Crystals of space group R-3m and their computed net spin moment per atom and formation energy

The table below lists net spin moment per atom and formation energy for 17 crystals of space group R-3m, all calculated with r2SCAN in GPAW 26.7.0.

```json
[
  {"crystal": "Cs4MnNi3F12", "net moment per atom (μB)": 0.550, "formation energy (eV/atom)": -2.670},
  {"crystal": "Cs4CdNi3F12", "net moment per atom (μB)": 0.300, "formation energy (eV/atom)": -2.618},
  {"crystal": "Ba3Mn2O8", "net moment per atom (μB)": 0.308, "formation energy (eV/atom)": -2.534},
  {"crystal": "Sr3Mn2O8", "net moment per atom (μB)": 0.308, "formation energy (eV/atom)": -2.531},
  {"crystal": "Cs4Ni3HgF12", "net moment per atom (μB)": 0.300, "formation energy (eV/atom)": -2.497},
  {"crystal": "K3NaCrCl6", "net moment per atom (μB)": 0.364, "formation energy (eV/atom)": -1.928},
  {"crystal": "K3NaFeCl6", "net moment per atom (μB)": 0.364, "formation energy (eV/atom)": -1.866},
  {"crystal": "K3NaCuCl6", "net moment per atom (μB)": 0.091, "formation energy (eV/atom)": -1.742},
  {"crystal": "KCrS2", "net moment per atom (μB)": 0.750, "formation energy (eV/atom)": -1.288},
  {"crystal": "NaCrSe2", "net moment per atom (μB)": 0.750, "formation energy (eV/atom)": -1.107},
  {"crystal": "YNi3", "net moment per atom (μB)": 0.173, "formation energy (eV/atom)": -0.363},
  {"crystal": "TiAl3Co3Mo", "net moment per atom (μB)": 0.591, "formation energy (eV/atom)": -0.213},
  {"crystal": "TiAl3Co3W", "net moment per atom (μB)": 0.573, "formation energy (eV/atom)": -0.166},
  {"crystal": "AlFe6Si", "net moment per atom (μB)": 1.741, "formation energy (eV/atom)": -0.162},
  {"crystal": "YCo3", "net moment per atom (μB)": 1.000, "formation energy (eV/atom)": -0.130},
  {"crystal": "TiCo4W", "net moment per atom (μB)": 1.038, "formation energy (eV/atom)": -0.069},
  {"crystal": "InFe6Si", "net moment per atom (μB)": 1.871, "formation energy (eV/atom)": 0.003}
]
```

The net spin moment per atom runs from 0.091 μB for K3NaCuCl6 up to 1.871 μB for InFe6Si. The formation energy and the net spin moment per atom tend to go up together: where the formation energy is higher, the net spin moment per atom is mostly larger as well. The tendency does not hold for K3NaCuCl6 and Cs4MnNi3F12. The formation energy is -1.742 eV/atom for K3NaCuCl6 and -2.670 eV/atom for Cs4MnNi3F12, while the net spin moment per atom is 0.091 μB and 0.550 μB respectively, so the net spin moment per atom of K3NaCuCl6 is smaller. The same thing happens with YNi3 and K3NaCrCl6. Here YNi3 has the higher formation energy, -0.363 eV/atom against -1.928 eV/atom, yet its net spin moment per atom is smaller: 0.173 μB for YNi3 and 0.364 μB for K3NaCrCl6. The 3 crystals that contain iron have a mean net spin moment per atom of 1.325 μB, and the others one of 0.507 μB.